**Calculated Young's modulus, formation energy, bulk modulus and density for crystals that contain titanium**

The table lists 17 crystals that contain titanium. For each, it gives the Young's modulus, formation energy, bulk modulus and density. All values were calculated with PET-OMAD-S in UPET.

<table>
<tr><th>crystal</th><th>Young's modulus (GPa)</th><th>formation energy (eV/atom)</th><th>bulk modulus (GPa)</th><th>density (g/cm³)</th></tr>
<tr><td>TiSiC2 (Ima2)</td><td>185.57</td><td>-0.0562</td><td>181.6</td><td>3.56</td></tr>
<tr><td>Ti4SeS7 (R3m)</td><td>70.71</td><td>-1.3233</td><td>48.7</td><td>3.65</td></tr>
<tr><td>Ti3Al3C5 (P6_3/mmc)</td><td>355.81</td><td>-0.5148</td><td>204.9</td><td>4.08</td></tr>
<tr><td>Ti3NbAl4 (P4/mmm)</td><td>163.12</td><td>-0.3860</td><td>113.1</td><td>4.49</td></tr>
<tr><td>Ti2NbVSi8 (C222)</td><td>274.43</td><td>-0.6422</td><td>150.8</td><td>4.72</td></tr>
<tr><td>TiMoSi2 (P-6m2)</td><td>174.65</td><td>-0.4337</td><td>158.0</td><td>5.69</td></tr>
<tr><td>Zr4HfTi2NbSi8 (Pm)</td><td>227.16</td><td>-0.9164</td><td>144.4</td><td>6.11</td></tr>
<tr><td>Zr3Ti2VC6 (C2/m)</td><td>400.96</td><td>-0.8133</td><td>242.3</td><td>6.16</td></tr>
<tr><td>TiTa2NbAl8 (Imm2)</td><td>168.06</td><td>-0.3155</td><td>126.3</td><td>6.31</td></tr>
<tr><td>Ti3Nb2CN4 (R3m)</td><td>384.49</td><td>-1.4694</td><td>271.9</td><td>6.67</td></tr>
<tr><td>Ti3WSi2Ge2 (Pmm2)</td><td>173.92</td><td>-0.4185</td><td>148.0</td><td>7.34</td></tr>
<tr><td>TiMoN (Pmn2_1)</td><td>310.11</td><td>-1.0870</td><td>241.2</td><td>7.45</td></tr>
<tr><td>HfTiWSi6 (P2)</td><td>277.32</td><td>-0.5462</td><td>161.2</td><td>7.50</td></tr>
<tr><td>TiPtSi2 (P2_1/m)</td><td>182.89</td><td>-0.6366</td><td>150.0</td><td>8.13</td></tr>
<tr><td>Hf2Ti2CN (P2)</td><td>237.35</td><td>-1.0230</td><td>155.4</td><td>9.27</td></tr>
<tr><td>TiTaGe2 (Pmm2)</td><td>170.29</td><td>-0.3699</td><td>149.4</td><td>9.72</td></tr>
<tr><td>TiTa3C4 (Pm-3m)</td><td>416.93</td><td>-0.8001</td><td>290.5</td><td>12.40</td></tr>
</table>

- TiTa3C4 has the highest bulk modulus in the table, at 290.5 GPa. Ti4SeS7 has the lowest, at 48.7 GPa.
- There is a trend here. Where the Young's modulus is higher, the bulk modulus is mostly higher as well.
- An exception is Ti2NbVSi8 compared with TiSiC2. Its Young's modulus is higher: 274.43 GPa versus 185.57 GPa. Its bulk modulus is lower: 150.8 GPa versus 181.6 GPa.
- Averages help here. The 6 crystals that contain carbon reach a mean bulk modulus of 224.4 GPa. The rest give a mean of 144.6 GPa.

Calculations like these leave one question open. Can each crystal actually be made? They do not say, and some crystals here are only predicted.